Table of crystals that contain aluminium with their computed band gaps

What you see in the table are the band gaps of 11 crystals that contain aluminium, calculated with HSE06@PBE using GPAW. We took the structures as relaxed with PBEsol and did not relax them again. The column with the mean atomic mass needs no calculation at all. You can read it off the formula.

\begin{tabular}{lrrr}
\hline
crystal & structure & mean atomic mass (u) & band gap (eV) \\
\hline
Al2GaN3 & Cmc2\_1 & 28 & 4.693 \\
Al2GaAs2P & I-4m2 & 51 & 2.052 \\
GaAlP2 & Pmn2\_1 & 40 & 2.273 \\
AlB5Sb6 & Cm & 68 & 0.671 \\
CaLaAlO4 & I4mm & 39 & 4.991 \\
AlGaAsN & Cm & 46 & 2.033 \\
Al2In2S5O & C2 & 46 & 1.698 \\
Al3InAs2P2 & I2\_12\_12\_1 & 51 & 1.960 \\
SrZrAl2O6 & R32 & 33 & 5.544 \\
AlGa2AsP2 & I-4m2 & 51 & 2.103 \\
GaAlN2 & I-42d & 31 & 4.237 \\
\hline
\end{tabular}

The band gap spans from 0.671 eV for AlB5Sb6 up to 5.544 eV for SrZrAl2O6. If you sort by mean atomic mass, the band gap tends to drop as you go along. It is a tendency, not a strict rule. Al2GaAs2P and Al2In2S5O go against the trend. Al2GaAs2P has the higher mean atomic mass of the two (51 u versus 46 u), but its band gap of 2.052 eV is larger than the 1.698 eV we get for Al2In2S5O. For the 3 crystals that contain oxygen, the band gap averages 4.078 eV, compared with 2.503 eV for the remaining ones.